Point defects in crystals that contain lithium and their change in volume per atom and distance to the site's neighbours

This section treats 13 point defects in crystals that contain lithium. The table gives their change in volume per atom and distance to the site's neighbours, each computed with PBEsol in VASP 6.6.1.

| crystal | crystal structure | defect | change in volume (%) | mean distance to neighbours (Å) |
|---|---|---|---|---|
| LiInO | P4/mmm | Hg-doped, cell of 24 atoms | 0.300 | 2.5349 |
| Li2VCuS4 | P-42m | Ti-doped, cell of 32 atoms | 0.969 | 2.2488 |
| Li3Ag | P6_3/mmc | Mg-doped, cell of 24 atoms | 1.177 | 2.8882 |
| LiTaO3 | Cmcm | 8.33% F | 1.672 | 2.1852 |
| Li3Mg3Ag2 | Amm2 | 8.33% Au | -1.700 | 2.8689 |
| LiBiCl6 | R-3 | Zn-doped, cell of 32 atoms | -0.459 | 2.4466 |
| Li3Mg3Hg2 | P-6m2 | Cu-doped, cell of 24 atoms | -1.842 | 2.9059 |
| LiNbO2 | P6_3/mmc | 12.5% Ti | -0.652 | 2.0852 |
| LiNbCl6 | R-3 | W-doped, cell of 32 atoms | -0.917 | 2.3188 |
| LiAl2AgPd4 | R-3m | 25% Cd | 2.871 | 2.8761 |
| Li | hcp | Mg-doped, cell of 48 atoms | -0.007 | 3.0471 |
| Li2Mg3As2Se | P4/mmm | 16.7% Sb | 3.670 | 2.8170 |
| Li3Ti4O8 | C2/m | 12.5% Hf | 2.327 | 2.0816 |

In this table the change in volume per atom and the distance to the site's neighbours show no clear relation. Among these crystals, Li2Mg3As2Se with 16.7% Sb has the largest change in volume per atom, 3.670 %, and Cu-doped Li3Mg3Hg2 the smallest, -1.842 %.